## Calculated minimum direct gap and ionisation energy for films with (11-20) faces

For 18 films with (11-20) faces, the minimum direct gap and ionisation energy were computed at the LDA level with VASP 6.6.1. The table gives the results. All crystals entered the calculations in structures previously relaxed with r2SCAN.

```json
[
  {"crystal": "Li2S(11-20)", "crystal structure": "P6_3/mmc", "film": "3.9 Å", "minimum direct gap (eV)": 2.92, "ionisation energy (eV)": 4.886},
  {"crystal": "HgGeS(11-20)", "crystal structure": "P3m1", "film": "5.3 Å", "minimum direct gap (eV)": 1.12, "ionisation energy (eV)": 5.580},
  {"crystal": "Li2TaNbO6(11-20)", "crystal structure": "R-3", "film": "10.3 Å", "minimum direct gap (eV)": 3.14, "ionisation energy (eV)": 7.311},
  {"crystal": "MgHgTe2(11-20)", "crystal structure": "R3m", "film": "4.6 Å", "minimum direct gap (eV)": 1.85, "ionisation energy (eV)": 5.672},
  {"crystal": "Al2GaIn2P5(11-20)", "crystal structure": "R3m", "film": "4.0 Å", "minimum direct gap (eV)": 2.06, "ionisation energy (eV)": 5.900},
  {"crystal": "MgZnTe2(11-20)", "crystal structure": "R3m", "film": "4.4 Å", "minimum direct gap (eV)": 2.53, "ionisation energy (eV)": 5.881},
  {"crystal": "Al2GaAs3(11-20)", "crystal structure": "P3m1", "film": "6.0 Å", "minimum direct gap (eV)": 0.51, "ionisation energy (eV)": 5.477},
  {"crystal": "Hg2TeS(11-20)", "crystal structure": "R3m", "film": "6.6 Å", "minimum direct gap (eV)": 0.69, "ionisation energy (eV)": 5.444},
  {"crystal": "NaSbO3(11-20)", "crystal structure": "R-3", "film": "8.0 Å", "minimum direct gap (eV)": 1.90, "ionisation energy (eV)": 7.161},
  {"crystal": "SrZn2N2(11-20)", "crystal structure": "P-3m1", "film": "3.6 Å", "minimum direct gap (eV)": 0.46, "ionisation energy (eV)": 3.462},
  {"crystal": "Zn2CdSe3(11-20)", "crystal structure": "P3m1", "film": "6.1 Å", "minimum direct gap (eV)": 1.61, "ionisation energy (eV)": 5.902},
  {"crystal": "Al4GaAsP4(11-20)", "crystal structure": "R3m", "film": "5.8 Å", "minimum direct gap (eV)": 0.43, "ionisation energy (eV)": 5.684},
  {"crystal": "Al2SbP(11-20)", "crystal structure": "P3m1", "film": "10.2 Å", "minimum direct gap (eV)": 1.20, "ionisation energy (eV)": 5.146},
  {"crystal": "BaMgC2O6(11-20)", "crystal structure": "R-3m", "film": "5.0 Å", "minimum direct gap (eV)": 3.88, "ionisation energy (eV)": 6.751},
  {"crystal": "CdTe(11-20)", "crystal structure": "wurtzite", "film": "11.5 Å", "minimum direct gap (eV)": 1.33, "ionisation energy (eV)": 5.558},
  {"crystal": "Al2O3(11-20)", "crystal structure": "R3m", "film": "9.0 Å", "minimum direct gap (eV)": 3.49, "ionisation energy (eV)": 6.976},
  {"crystal": "Al3GaO6(11-20)", "crystal structure": "R-3", "film": "9.8 Å", "minimum direct gap (eV)": 3.38, "ionisation energy (eV)": 8.040},
  {"crystal": "MgCdTe2(11-20)", "crystal structure": "P3m1", "film": "6.9 Å", "minimum direct gap (eV)": 2.03, "ionisation energy (eV)": 5.833}
]
```

No crystal in the table exceeds the ionisation energy of Al3GaO6(11-20), and none falls below that of SrZn2N2(11-20). As the minimum direct gap grows, the ionisation energy tends to grow with it, though not in every case. An exception appears between Li2S(11-20) (minimum direct gap 2.92 eV, ionisation energy 4.886 eV) and Al4GaAsP4(11-20) (minimum direct gap 0.43 eV, ionisation energy 5.684 eV). The minimum direct gap is larger for Li2S(11-20), but its ionisation energy is lower. Crystals that contain oxygen (5 in the table) reach a mean ionisation energy of 7.248 eV, compared with 5.417 eV for the rest.